Calculated values of density and mean nearest-neighbour distance across crystals of space group Immm

The table below collects the density and mean nearest-neighbour distance for 15 crystals of space group Immm. Every value comes from a rigid-ion Morse calculation carried out in LAMMPS 22 Jul 2025.

| crystal | density (g/cm³) | mean nearest-neighbour distance (Å) |
|---|---|---|
| TiSi3O8 | 4.055 | 1.8330 |
| SrMg2O3 | 4.096 | 2.1283 |
| Ti3SiO8 | 4.174 | 1.8856 |
| ZrSi3O8 | 4.408 | 1.8378 |
| Ti3GeO8 | 4.673 | 1.9239 |
| Mg2ZnO3 | 4.786 | 2.0988 |
| BaMg2O3 | 4.856 | 2.1425 |
| TiSi2SnO8 | 4.987 | 1.8407 |
| SiGeO4 | 5.131 | 1.8344 |
| ZrTiGe2O8 | 5.415 | 1.9135 |
| Zr3SnO8 | 5.715 | 2.0740 |
| SnSiO4 | 5.737 | 1.8650 |
| ZrGe3O8 | 5.875 | 1.9090 |
| Zr2GeO6 | 6.230 | 2.1231 |
| ZrSn3O8 | 6.533 | 2.0518 |

In this table, the density and the mean nearest-neighbour distance show no clear relation to each other. The mean nearest-neighbour distance increases throughout the series ZrSi3O8 1.8378 Å, ZrGe3O8 1.9090 Å, ZrSn3O8 2.0518 Å, in which only one element changes, going down its group.